**Band gap and maximum atomic spin moment of sheets that contain manganese**

For each of 7 sheets that contain manganese, band gap and maximum atomic spin moment are given. These were obtained with LDA, run in GPAW 26.7.0. Structures were relaxed beforehand with rev-vdW-DF2, not with the method used here.

| crystal | form | band gap (eV) | max. spin moment of an atom (μB) |
|---|---|---|---|
| MnZnBr4 | 2 layers | 1.09 | 4.26 |
| MnFeP2S6 | 2 layers | 0.00 | 3.77 |
| MnGeCl6 | 2 layers | 0.52 | 4.27 |
| MnSnP2S6 | 2 layers | 0.85 | 4.06 |
| MnI2 | 3 layers | 0.71 | 4.22 |
| TiMnI6 | 2 layers | 0.26 | 4.06 |
| Mn2AsPS6 | single layer | 0.18 | 1.95 |

MnGeCl6 has the largest maximum atomic spin moment in the table, at 4.27 μB. Mn2AsPS6 has the smallest, at 1.95 μB. A larger band gap mostly goes with a larger maximum atomic spin moment here. Compare MnSnP2S6 (band gap 0.85 eV, maximum atomic spin moment 4.06 μB) with MnGeCl6 (band gap 0.52 eV, maximum atomic spin moment 4.27 μB). MnSnP2S6 has the larger band gap, yet the smaller maximum atomic spin moment. A mean maximum atomic spin moment of 3.26 μB is found for the 3 crystals that contain sulfur, against 4.20 μB for the rest.